Using MACE 0.3.16, the lattice parameter a, formation energy and density were calculated at the MACE-MPA-0 level for 9 crystals of space group P-42m that contain selenium, and the values are summarised in the following table. Unlike the other columns, the mean atomic mass is obtained from the formula rather than from the calculations.

| crystal | mean atomic mass (u) | a (Å) | formation energy (eV/atom) | density (g/cm³) |
|---|---|---|---|---|
| Cu3AsSe2S2 | 60.95 | 5.4658 | -0.17 | 4.96 |
| In2CdSe4 | 93.99 | 5.9414 | -0.59 | 5.07 |
| Zn4TeSeS2 | 66.53 | 5.6982 | -0.66 | 4.71 |
| Zn4TeSe2O | 70.38 | 5.5408 | -0.75 | 5.50 |
| MgCd3Se2S2 | 72.95 | 6.0387 | -0.81 | 4.42 |
| NaLiTiCu2Se4 | 57.86 | 5.8421 | -0.88 | 3.95 |
| Zn4TeSeO2 | 62.51 | 5.2360 | -0.88 | 5.71 |
| Zr2HfTiSe8 | 86.71 | 6.5840 | -1.02 | 6.08 |
| Sc2CdSe4 | 74.03 | 6.0297 | -1.20 | 4.00 |

Of the crystals considered, Zr2HfTiSe8 has the largest lattice parameter a, at 6.5840 Å, whereas Zn4TeSeO2, at 5.2360 Å, has the smallest. The mean atomic mass and the lattice parameter a broadly increase together across the table.

This tendency is not without exceptions. In2CdSe4 has a higher mean atomic mass than MgCd3Se2S2 (93.99 u against 72.95 u), yet its lattice parameter a is smaller (5.9414 Å against 6.0387 Å). A further exception is Zn4TeSe2O: its mean atomic mass of 70.38 u is higher than that of NaLiTiCu2Se4 (57.86 u), yet its lattice parameter a, 5.5408 Å, is smaller than the 5.8421 Å found for NaLiTiCu2Se4.

The calculations say nothing about the synthesisability of these crystals, some of which have been proposed only on paper.